Results for films that contain carbon (ionisation energy and band gap)

Here are 12 films that contain carbon. For each I give the ionisation energy and band gap as I calculated them at the PBE0@PBE level with GPAW 26.7.0. All structures had been relaxed with PBEsol first, and I used them as they were.

\begin{tabular}{lrrrr}
\hline
crystal & crystal structure & film & ionisation energy (eV) & band gap (eV) \\
\hline
ZrSiC2(11-20) & P3m1 & 6.6 Å & 4.6 & 1.5 \\
Rb4PdPtC4(11-20) & P-3m1 & 8.0 Å & 3.8 & 2.4 \\
RbAsC2N2(100) & – & 9 Å, As at the surface & 5.5 & 3.9 \\
SiC(10-10) & wurtzite & 13.3 Å, H-capped & 5.9 & 4.2 \\
RbPC2N2(100) & – & 9 Å, P at the surface & 6.1 & 4.5 \\
NaC(110) & I4\_1/acd & 9.5 Å & 6.2 & 5.3 \\
BaCSNCl(010) & P2\_1/m & 9.2 Å & 6.8 & 6.0 \\
SiCO4(110) & C222\_1 & 13.3 Å & 10.4 & 6.0 \\
CsCSN(100) & Pnma & 4.0 Å & 7.0 & 6.0 \\
RbC2N3(100) & – & 9 Å, N at the surface & 7.4 & 6.4 \\
Li2CO3(001) & C2/c & 5.6 Å & 7.9 & 7.4 \\
CO2(0001) & P3\_121 & 7.7 Å & 11.0 & 8.4 \\
\hline
\end{tabular}

The spread in band gap is set by CO2(0001), at 8.4 eV, and ZrSiC2(11-20), at 1.5 eV. Where the band gap is larger, the ionisation energy is mostly higher as well. RbC2N3(100) and SiCO4(110) don't fit the trend. Although RbC2N3(100) has the larger band gap (6.4 eV versus 6.0 eV), its ionisation energy is lower: 7.4 eV against 10.4 eV. Split by whether they contain oxygen, the crystals give mean band gaps of 7.3 eV (those 3) and 4.5 eV (the rest).